Here are the calculated maximum shift of a host atom, defect formation energy and outward shift of the neighbours of 6 point defects in crystals that contain silver. Method: PET-MAD-S 1.6, run in UPET 0.3.1.

```
crystal    crystal structure                                       defect  max. shift of a host atom (Å)  defect formation energy (eV)  mean outward shift of neighbours (Å)
Al3Ag                   Cmmm          Al-on-Ag antisite, cell of 32 atoms                           0.04                           0.0                                 -0.01
LiGaAg2              Heusler          Li-on-Ga antisite, cell of 32 atoms                           0.02                           0.1                                 -0.01
InAg5SnSb               Pmm2          Sn-on-In antisite, cell of 32 atoms                           0.21                           0.3                                  0.05
Mg2ZnAg              Heusler          Zn-on-Mg antisite, cell of 32 atoms                           0.08                           0.4                                 -0.07
NiAg2Sn               P4/nmm  Ag vacancy (13-fold site), cell of 31 atoms                           0.07                           0.5                                 -0.05
AgBr               rock salt                 Br vacancy, cell of 31 atoms                           0.86                           0.6                                 -0.86
```

Across the table, the maximum shift of a host atom ranges from 0.02 Å for the Li-on-Ga antisite in LiGaAg2 to 0.86 Å for the Br vacancy in AgBr. A higher defect formation energy tends to go with a larger maximum shift of a host atom. The Ag vacancy in NiAg2Sn is an exception. Its defect formation energy is higher than that of the Sn-on-In antisite in InAg5SnSb (0.5 eV against 0.3 eV), but its maximum shift of a host atom is smaller (0.07 Å against 0.21 Å).